Calculated effective electron mass and density of crystals of space group Pna2_1

Below are effective electron mass and density of 10 crystals of space group Pna2_1, all computed with PBEsol in Quantum ESPRESSO 7.5.

| crystal | electron mass (mₑ) | density (g/cm³) |
|---|---|---|
| CdSb2 | 0.11 | 5.6 |
| ZnGeN2 | 0.18 | 6.1 |
| LiInSe2 | 0.21 | 4.5 |
| MgGeN2 | 0.25 | 4.4 |
| MgSiAs2 | 0.37 | 3.6 |
| LiGaO2 | 0.40 | 4.2 |
| ScInN2 | 0.48 | 5.3 |
| CdP2 | 0.50 | 4.2 |
| AlCuO2 | 0.63 | 4.7 |
| CdN2 | 1.18 | 6.5 |

In this table, density and effective electron mass show no clear relation. For the 4 crystals that contain nitrogen, the mean density comes to 5.6 g/cm³. The remaining crystals give 4.5 g/cm³.